**Calculated outward shift of the neighbours and maximum shift of a host atom: aluminium vacancies in crystals that contain phosphorus**

9 aluminium vacancies in crystals that contain phosphorus, outward shift of the neighbours and maximum shift of a host atom. All values calculated with PET-OMat-S in UPET 0.3.1.

<table>
<tr><th>crystal</th><th>crystal structure</th><th>defect</th><th>mean outward shift of neighbours (Å)</th><th>max. shift of a host atom (Å)</th></tr>
<tr><td>AlP</td><td>Imm2</td><td>Al vacancy, −1% biaxial strain in the (110) plane, cell of 31 atoms</td><td>-0.1</td><td>0.2</td></tr>
<tr><td>Al2Ga3P5</td><td>R3m</td><td>Al vacancy (site 2 of 2), cell of 29 atoms</td><td>-0.1</td><td>0.2</td></tr>
<tr><td>Al3Ga2As3P2</td><td>Cm</td><td>Al vacancy (site 2 of 3), cell of 29 atoms</td><td>-0.2</td><td>0.2</td></tr>
<tr><td>Al2AsP</td><td>R3m</td><td>Al vacancy (next to 3 As and 1 P), cell of 51 atoms</td><td>-0.3</td><td>0.3</td></tr>
<tr><td>Al4InAs2P3</td><td>R3m</td><td>Al vacancy (site 1 of 4), cell of 39 atoms</td><td>-0.1</td><td>0.4</td></tr>
<tr><td>Al4As3P</td><td>R3m</td><td>Al vacancy (site 1 of 4), cell of 31 atoms</td><td>0.0</td><td>0.4</td></tr>
<tr><td>AlInP2</td><td>P3m1</td><td>Al vacancy, cell of 35 atoms</td><td>-0.1</td><td>0.4</td></tr>
<tr><td>Al6PN5</td><td>Cm</td><td>Al vacancy (site 2 of 6), cell of 35 atoms</td><td>0.2</td><td>0.6</td></tr>
<tr><td>AlGa3P2N2</td><td>Cm</td><td>Al vacancy, cell of 31 atoms</td><td>0.3</td><td>0.6</td></tr>
</table>

In most cases, the larger the outward shift of the neighbours, the larger the maximum shift of a host atom. One exception: the Al vacancy in AlP, with outward shift of the neighbours -0.1 Å, has a maximum shift of a host atom of 0.2 Å, while the Al vacancy in Al2AsP, with outward shift of the neighbours -0.3 Å, has 0.3 Å. So the Al vacancy in AlP has the larger outward shift of the neighbours but its maximum shift of a host atom is smaller. Outward shift of the neighbours: maximum 0.3 Å (the Al vacancy in AlGa3P2N2), minimum -0.3 Å (the Al vacancy in Al2AsP). The 4 crystals that contain arsenic have a mean outward shift of the neighbours of -0.1 Å, the others one of 0.0 Å.